## Summary of density of states near the Fermi level and formation energy for crystals that contain silver

Calculated values of density of states near the Fermi level and formation energy are given below for 10 crystals that contain silver. All calculations used AM05 and were run in VASP 6.6.1.

```
crystal                DOS within 0.2 eV of the Fermi level (states/eV per atom)  formation energy (eV/atom)
K2FeAgH6 (P4/mmm)                                                          0.493                        0.06
AlCuAg2 (I-4m2)                                                            0.300                       −0.08
AgRu3 (I4/mmm)                                                             1.268                        0.55
Ag3Sb (Pmm2)                                                               0.277                        0.06
AgAu2 (I4/mmm)                                                             0.283                       −0.02
Al3Ag (I4/mmm)                                                             0.341                        0.02
AgMo (P4/nmm)                                                              0.757                        0.42
AgSn3 (I4/mmm)                                                             0.459                        0.06
MgAgSb (half-Heusler)                                                      0.164                       −0.23
MnAgPtGe (F-43m)                                                           0.359                       −0.05
```

The data suggest that the density of states near the Fermi level is generally higher for crystals with a higher formation energy. This does not hold for every pair. Ag3Sb has the higher formation energy (0.06 eV/atom against −0.05 eV/atom for MnAgPtGe), yet its density of states near the Fermi level is lower: 0.277 states/eV per atom against 0.359 states/eV per atom. Of the crystals listed, AgRu3 has the highest formation energy (0.55 eV/atom) and MgAgSb the lowest (−0.23 eV/atom).